Density and lattice parameter a of crystals with the Heusler structure

The table below covers 11 crystals with the Heusler structure. The density and lattice parameter a in it were calculated with WC, using Quantum ESPRESSO. The mean atomic mass column is just worked out from the formula of each crystal.

```
crystal  density (g/cm³)  a (Å)  mean atomic mass (u)
TaAlRu2            11.77  6.140                   103
ZrFe2Sn             9.12  6.165                    80
ZrRu2Sn            10.41  6.407                   103
ZrRh2Sn            10.24  6.461                   104
Sc2ZnIr             8.50  6.476                    87
LiSc2Pt             6.95  6.534                    73
Sc2ZnPd             6.12  6.575                    65
LiY2Pt              7.46  6.967                    95
CsK2P               3.08  8.051                    61
CsK2Sb              3.53  8.555                    83
CsK2Bi              4.22  8.711                   105
```

Among these crystals, CsK2Bi has the largest lattice parameter a, 8.711 Å, while TaAlRu2 has the smallest, 6.140 Å. Now compare density with lattice parameter a: crystals with a higher density mostly have a smaller lattice parameter a. If you compare CsK2Bi with CsK2P, it goes against the trend. CsK2Bi has the higher density (4.22 g/cm³ against 3.08 g/cm³), and still its lattice parameter a (8.711 Å) is larger than that of CsK2P (8.051 Å). Take the 3 crystals that contain potassium. Their mean lattice parameter a is 8.439 Å. For the remaining crystals it's 6.466 Å.